Crystals that contain oxygen: density and volume per atom

Below are 11 crystals that contain oxygen. The columns give their density and volume per atom. These values come from PET-OMat-S calculations in UPET. Unlike the other values, the mean atomic mass is not computed. It comes from the formula alone.

```
crystal    structure  density (g/cm³)  mean atomic mass (u)  volume per atom (Å³)
LiVC2O6          R32             2.88                  17.8                 10.24
SnSiO4       P-42_1m             5.72                  35.1                 10.20
Y2AlFeO6       Fm-3m             5.64                  35.7                 10.49
SrNi2O3         Cmmm             5.23                  42.2                 13.39
Sr2CuO3         Immm             5.33                  47.8                 14.88
KLaSn2O6      P4/mmm             6.11                  51.1                 13.89
W3SeO12           P4             6.50                  51.4                 13.14
Ba2VBiO6      P4/mmm             6.81                  63.1                 15.37
Ba2CuHgO4     P4/mmm             6.60                  75.3                 18.97
Ir3O4          Fd-3m            12.38                  91.5                 12.27
PbO        CsCl type            11.21                 111.6                 16.54
```

The largest volume per atom belongs to Ba2CuHgO4, with 18.97 Å³. The smallest belongs to SnSiO4, with 10.20 Å³. The volume per atom mostly grows with the mean atomic mass. A few crystals may break this pattern. An exception: Ir3O4 has a mean atomic mass of 91.5 u, above the 47.8 u of Sr2CuO3. Its volume per atom, 12.27 Å³, is smaller than the 14.88 Å³ of Sr2CuO3.